## Comparison of minimum direct gaps across crystals that contain germanium

Calculations with HSE06@PBE in GPAW were carried out for 13 crystals that contain germanium, and the resulting minimum direct gaps are tabulated below. Before the values were computed, the structures were relaxed with PBEsol. It should be kept in mind that the mean atomic mass depends only on the formula and is not a computed result.

| crystal | structure | mean atomic mass (u) | minimum direct gap (eV) |
|---|---|---|---|
| Hf3GeO8 | R3m | 61 | 6.088 |
| Ba6SiGeO10 | I-42m | 60 | 4.928 |
| Si6Ge7Sn | C2 | 57 | 1.448 |
| SiGe | Pmma | 50 | 1.140 |
| SiGe | Pm | 50 | 1.094 |
| SiGe | R3 | 50 | 0.971 |
| GeTe2O6 | P2_1/c | 47 | 5.399 |
| Si3Ge | Pmn2_1 | 39 | 1.204 |
| Zr3Si2GeN8 | Pm | 37 | 3.057 |
| ZrGe3O8 | I-42m | 36 | 3.540 |
| Si5Ge | P3m1 | 36 | 2.097 |
| Ge3CO8 | Cmmm | 30 | 2.591 |
| MgGeO3 | C2/c | 29 | 4.642 |

If the crystals are sorted by minimum direct gap, the values of mean atomic mass show no recognisable trend. If the crystals that contain oxygen are taken separately, 6 in number, their mean minimum direct gap is found to be 4.531 eV, compared with 1.573 eV for the remainder.